**Crystals that contain silicon: elastic constant C12, elastic constant C33, transverse speed of sound and longitudinal speed of sound**

Below are PBEsol results for 12 crystals that contain silicon. The calculations were run in the unnamed code and give the elastic constant C12, elastic constant C33, transverse speed of sound and longitudinal speed of sound of each crystal.

| crystal | structure | C12 (GPa) | C33 (GPa) | transverse speed of sound (km/s) | longitudinal speed of sound (km/s) |
|---|---|---|---|---|---|
| MoSiGe | P4/nmm | 118.3 | 420 | 4.61 | 7.332 |
| VMo4Si2Ge | I4/mcm | 175.6 | 402 | 3.84 | 6.962 |
| Co4SiGe3 | R3 | 136.2 | 341 | 3.33 | 6.123 |
| Ti2IrSi2 | P4/mbm | 152.5 | 272 | 3.96 | 6.746 |
| Zr2TaSi2 | P4/mbm | 88.3 | 242 | 3.77 | 6.304 |
| AuSi | NiAs type | 116.4 | 242 | 1.41 | 3.788 |
| Pd4SiGe | P4/mmm | 175.4 | 214 | 2.27 | 5.001 |
| Si3Ge | P3m1 | 49.7 | 201 | 4.31 | 7.249 |
| Si14GeSn | P-42m | 58.7 | 145 | 4.42 | 7.494 |
| SiSn4 | R-3m | 34.4 | 91 | 2.14 | 3.880 |
| BaAlSi | P-6m2 | 35.1 | 75 | 3.14 | 5.117 |
| Cu2HgSiTe4 | I-42m | 46.2 | 73 | 1.86 | 3.633 |

In this table, elastic constant C33 and elastic constant C12 mostly rise together. A few crystals may depart from this. MoSiGe and Pd4SiGe run against this trend. MoSiGe has the higher elastic constant C33 (420 GPa against 214 GPa). Yet its elastic constant C12 is lower, at 118.3 GPa against 175.4 GPa.